# Computed distance to the site's neighbours and change in volume per atom of point defects in crystals that contain arsenic

Calculations with PET-OMAD-S in UPET were carried out for 7 point defects in crystals that contain arsenic. The table lists the resulting distance to the site's neighbours and change in volume per atom.

| crystal | crystal structure | defect | mean distance to neighbours (Å) | change in volume (%) |
|---|---|---|---|---|
| Ga5AsP2N2 | R3m | C-doped, cell of 30 atoms | 2.06 | -0.08 |
| Ga6AsP5 | Cm | Zn-doped, cell of 36 atoms | 2.37 | -0.18 |
| NiAs | Cmc2_1 | Zn-doped, cell of 36 atoms | 2.53 | -0.43 |
| GaInAsP | C222 | 25% Ge, −2.4% biaxial strain in the (110) plane | 2.56 | 0.96 |
| GaInSbAs | P3m1 | S-doped, cell of 36 atoms | 2.62 | 0.35 |
| In4AsP3 | P-43m | Sn-doped, cell of 32 atoms | 2.73 | 2.09 |
| LaAs | rock salt | 25% Sn | 3.12 | 4.76 |

As a rule, where the change in volume per atom was larger, the distance to the site's neighbours was larger too. Against the tendency, C-doped Ga5AsP2N2 shows a larger change in volume per atom than Zn-doped NiAs (-0.08 % vs. -0.43 %), while its distance to the site's neighbours is smaller (2.06 Å vs. 2.53 Å). The largest change in volume per atom in the table belonged to LaAs with 25% Sn, at 4.76 %, and the smallest to Zn-doped NiAs, at -0.43 %.